Calculated lattice parameter a and band gap of crystals of space group P4_2/mnm that contain selenium

For 6 crystals of space group P4_2/mnm that contain selenium, lattice parameter a and band gap were computed. The method was PBEsol, and the program was VASP 6.6.1. The table shows the results. PBEsol usually gives band gaps below the measured values.

| crystal | a (Å) | band gap (eV) |
|---|---|---|
| MgSe | 7.15 | 2.5 |
| ZnSe | 6.87 | 1.4 |
| CdSe | 7.41 | 0.7 |
| TiSe2 | 6.16 | 0.0 |
| V2MoSe6 | 6.02 | 0.0 |
| WSe2 | 6.16 | 0.0 |

- CdSe has the largest lattice parameter a in the table, 7.41 Å. The smallest lattice parameter a belongs to V2MoSe6, with 6.02 Å.
- Sorted by lattice parameter a, the crystals show a mostly rising band gap. A crystal with a larger lattice parameter a usually has a larger band gap.
- CdSe and MgSe break the trend. The lattice parameter a is larger for CdSe (7.41 Å) than for MgSe (7.15 Å). The band gap is smaller for CdSe (0.7 eV) than for MgSe (2.5 eV).